Each of the 13 crystals of space group I-4m2 in this table has its mean nearest-neighbour distance and band gap from a PW91 calculation run in SIESTA.

| crystal | mean nearest-neighbour distance (Å) | band gap (eV) |
|---|---|---|
| GeSb2Te4 | 3.032 | 0.0 |
| CdHg4Se5 | 2.707 | 0.0 |
| CdHg4S5 | 2.591 | 0.0 |
| CdHg4Te5 | 2.874 | 0.0 |
| Li2NiAuO4 | 2.036 | 0.0 |
| GeSb2S4 | 2.736 | 0.0 |
| GeSb2Se4 | 2.858 | 0.0 |
| Al3As2N | 2.246 | 0.2 |
| Si9Sn | 2.412 | 0.3 |
| VAlO4 | 1.881 | 0.5 |
| Si9Ge | 2.387 | 0.6 |
| Sc5In2N7 | 2.126 | 1.7 |
| TiSiO4 | 1.817 | 2.1 |

As a rule, though not without exceptions, the band gap is smaller where the mean nearest-neighbour distance is larger. Si9Sn and Li2NiAuO4 do not fit the pattern. The mean nearest-neighbour distance of Si9Sn, 2.412 Å, is larger than that of Li2NiAuO4, 2.036 Å, but its band gap is larger: 0.3 eV versus 0.0 eV. Replacing one element, step by step, by the one below it in the same group raises the mean nearest-neighbour distance throughout: GeSb2S4 2.736 Å, GeSb2Se4 2.858 Å, GeSb2Te4 3.032 Å. At the top stands GeSb2Te4, whose mean nearest-neighbour distance of 3.032 Å is the largest in the table. At the other end lies TiSiO4, at 1.817 Å.